# Calculated effective hole mass, mean nearest-neighbour distance, minimum direct gap and effective electron mass for crystals of three elements

For this table I ran ABINIT 10.8.3 with AM05 on 9 crystals of three elements and took their effective hole mass, mean nearest-neighbour distance, minimum direct gap and effective electron mass from the output.

| crystal | structure | hole mass (mₑ) | mean nearest-neighbour distance (Å) | minimum direct gap (eV) | electron mass (mₑ) |
|---|---|---|---|---|---|
| GaAlN2 | P3m1 | 0.7 | 1.913 | 2.8 | 0.2 |
| TaIrSi | half-Heusler | 0.7 | 2.550 | 1.4 | 0.2 |
| TaIrGe | half-Heusler | 0.6 | 2.579 | 1.6 | 0.3 |
| TaIrSn | half-Heusler | 0.7 | 2.667 | 1.6 | 0.3 |
| SrMgO2 | P4/mmm | 1.0 | 2.394 | 2.0 | 0.3 |
| HfSiC2 | P3m1 | 0.9 | 1.942 | 1.3 | 0.3 |
| ScAgSe2 | P-3m1 | 0.2 | 2.731 | 1.0 | 0.4 |
| BaNaF3 | cubic perovskite | 2.1 | 2.290 | 6.1 | 0.7 |
| Li2CN2 | I4/mmm | 1.1 | 1.570 | 3.8 | 0.8 |

Where the effective hole mass is larger, the mean nearest-neighbour distance is mostly smaller. An exception I noticed is SrMgO2: its effective hole mass of 1.0 mₑ is above the 0.7 mₑ of GaAlN2, but its mean nearest-neighbour distance, 2.394 Å, is larger than the 1.913 Å I get for GaAlN2. Of all the crystals here, ScAgSe2 has the largest mean nearest-neighbour distance, 2.731 Å, and Li2CN2 the smallest mean nearest-neighbour distance, 1.570 Å. In TaIrSi 2.550 Å, TaIrGe 2.579 Å, TaIrSn 2.667 Å, each step down the group gives a larger value of mean nearest-neighbour distance.